Calculated with r2SCAN in the unnamed plane-wave code, the density and volume per atom of 12 crystals that contain nitrogen are collected in the table below. Mean atomic masses in the table follow from the formulas and are not results of the calculations.

| crystal | density (g/cm³) | volume per atom (Å³) | mean atomic mass (u) |
|---|---|---|---|
| Ta2N (CdI2 type) | 15.59 | 13.3 | 125 |
| GdN (I4mm) | 9.25 | 15.4 | 86 |
| LuScN2 (P4/mmm) | 8.32 | 12.4 | 62 |
| CrN (CsCl type) | 6.93 | 7.9 | 33 |
| GaIn2N3 (I-4m2) | 6.71 | 14.1 | 57 |
| Sr3BiN (Pm-3m) | 5.66 | 28.5 | 97 |
| AlGa2N3 (P3m1) | 5.22 | 11.1 | 35 |
| B2AsN (I-42d) | 4.91 | 9.3 | 28 |
| GeC2N4 (Pm) | 4.58 | 7.9 | 22 |
| B4AsN3 (Cm) | 4.33 | 7.7 | 20 |
| AlN (CsCl type) | 3.94 | 8.6 | 20 |
| H7NF4 (R3c) | 1.63 | 8.3 | 8 |

In most cases, the crystals whose mean atomic mass is higher also have a higher density. Against the tendency, Sr3BiN has a higher mean atomic mass than LuScN2 (97 u against 62 u) and still a density that is lower, 5.66 g/cm³ against 8.32 g/cm³. Although the atoms of Sr3BiN are heavier, it is the less dense of the two because they take up more room, with a volume per atom of 28.5 Å³ against 12.4 Å³ for LuScN2. Since density is the mean atomic mass divided by the volume per atom, this accounts for the difference. Density ranges from 1.63 g/cm³ for H7NF4 to 15.59 g/cm³ for Ta2N.